### Crystals that contain tin and their calculated band gaps

Calculations with HSE06 in VASP give the band gaps listed below for 11 crystals that contain tin. The crystal structures had been relaxed with rev-vdW-DF2 before these calculations. The column of mean atomic mass requires no calculation, as it is determined by the formula.

| crystal | structure | mean atomic mass (u) | band gap (eV) |
|---|---|---|---|
| HfSn2Se3S3 | P3m1 | 83.2 | 0.99 |
| SnSe | NiAs type | 98.8 | 0.00 |
| WSnTe4 | P-6m2 | 135.5 | 0.00 |
| CdSnTe2 | P4mm | 121.6 | 0.00 |
| MgSnS2 | P4mm | 51.8 | 1.23 |
| WSnSe4 | P-6m2 | 103.1 | 0.00 |
| W3SnTe2Se6 | P-6m2 | 116.6 | 0.00 |
| SnPbSeS | Amm2 | 109.2 | 1.13 |
| GeSn7O8 | Cm | 64.5 | 2.06 |
| HfSn2Se6 | P-3m1 | 98.9 | 1.06 |
| MgGe2SnO4 | I4mm | 44.0 | 1.64 |

- On the whole, a higher mean atomic mass goes together with a smaller band gap in this table.
- The tendency does not hold for every pair. For SnPbSeS, the mean atomic mass is higher than for SnSe (109.2 u and 98.8 u), but the band gap is larger (1.13 eV and 0.00 eV).
- For SnSe and HfSn2Se6, the mean atomic mass is nearly equal (98.8 u and 98.9 u), while the band gap differs markedly (0.00 eV and 1.06 eV).
- Separating the 3 crystals that contain tellurium from the rest gives a mean band gap of 0.00 eV for the former and 1.01 eV for the latter.